For 8 crystals of space group Pmm2, the density and mean nearest-neighbour distance were computed at the PBEsol level with SIESTA. The values are given in the table. The column for mean atomic mass followed from the composition alone and did not depend on the calculations.

| crystal | density (g/cm³) | mean nearest-neighbour distance (Å) | mean atomic mass (u) |
|---|---|---|---|
| CaMn2CdBi4 | 8.9 | 2.986 | 137 |
| Nb4Zn3In6Si3 | 8.0 | 2.737 | 84 |
| InBSbAs | 5.8 | 2.294 | 81 |
| Zn4PTe2Br | 5.0 | 2.444 | 78 |
| AlIn2BAs4 | 5.1 | 2.343 | 71 |
| Nb4Zn3Al6Si3 | 5.6 | 2.624 | 51 |
| Al6As4PN | 3.5 | 2.256 | 42 |
| Sc6AlInN8 | 4.9 | 2.191 | 33 |

The density tended to rise with the mean atomic mass. One deviation concerned Zn4PTe2Br and Nb4Zn3Al6Si3. Although Zn4PTe2Br had the higher mean atomic mass, with 78 u against 51 u, its density (5.0 g/cm³) was lower than that of Nb4Zn3Al6Si3 (5.6 g/cm³). The lower density of Zn4PTe2Br compared with Nb4Zn3Al6Si3, despite its heavier atoms, followed from its larger volume per atom, 26.206 Å³ against 14.996 Å³. Density equals mean atomic mass over volume per atom, so the larger volume more than offset the heavier atoms. Of the crystals listed, CaMn2CdBi4 had the highest density (8.9 g/cm³) and Al6As4PN the lowest (3.5 g/cm³). A mean density of 4.8 g/cm³ was found for the 4 crystals that contain aluminium, and one of 6.9 g/cm³ for the rest.